The table below lists the maximum zone-centre phonon frequency without LO shift, minimum optical phonon frequency and density of states near the Fermi level of 13 crystals that contain barium. All values were calculated with PBE using the unnamed plane-wave code.

| crystal | structure | max. phonon at Γ, no LO shift (cm⁻¹) | min. optical phonon at Γ (cm⁻¹) | DOS within 0.2 eV of the Fermi level (states/eV per atom) |
|---|---|---|---|---|
| BaSrCd4Sb4 | P2/m | 133.29 | 40.43 | 0.036 |
| Ba4MgCdSn2 | R-3m | 138.66 | 40.85 | 0.240 |
| BaCaCd4Sb4 | P2/m | 146.08 | 40.39 | 0.030 |
| BaPd2As2 | P4/mmm | 206.57 | 74.18 | 0.386 |
| BaZrTe3 | P6_3/mmc | 227.32 | -37.80 | 0.394 |
| BaMgGa4 | Pmmm | 252.11 | 38.22 | 0.457 |
| Ba2PbBiS6 | C2/m | 255.30 | -62.56 | 0.517 |
| Ba2TiRuO6 | P4/mmm | 602.27 | -141.67 | 0.375 |
| BaSrNb2O6 | P4/mmm | 633.38 | 67.21 | 0.256 |
| BaCaNb2O6 | P4/mmm | 651.10 | -88.79 | 0.256 |
| Ba2NbBiO6 | P4/mmm | 674.15 | -226.71 | 0.116 |
| Ba2NaRuO6 | Fm-3m | 717.84 | -71.32 | 0.503 |
| Ba2ZrNbO6 | Fm-3m | 718.61 | 101.56 | 0.223 |

Knowing the minimum optical phonon frequency of a crystal here tells us little about its density of states near the Fermi level. Ba4MgCdSn2 and BaCaCd4Sb4 have nearly the same minimum optical phonon frequency (40.85 cm⁻¹ and 40.39 cm⁻¹), but clearly different densities of states near the Fermi level: 0.240 states/eV per atom and 0.030 states/eV per atom.

Among the crystals in the table, Ba2PbBiS6 has the highest density of states near the Fermi level (0.517 states/eV per atom), and BaCaCd4Sb4 has the lowest density of states near the Fermi level (0.030 states/eV per atom). If we take the 3 crystals that contain cadmium, their mean density of states near the Fermi level is 0.102 states/eV per atom. For the remaining crystals it is 0.348 states/eV per atom. The table gives the phonon frequencies of the structure. Negative values here are imaginary frequencies, which indicate that the structure is not stable in this arrangement.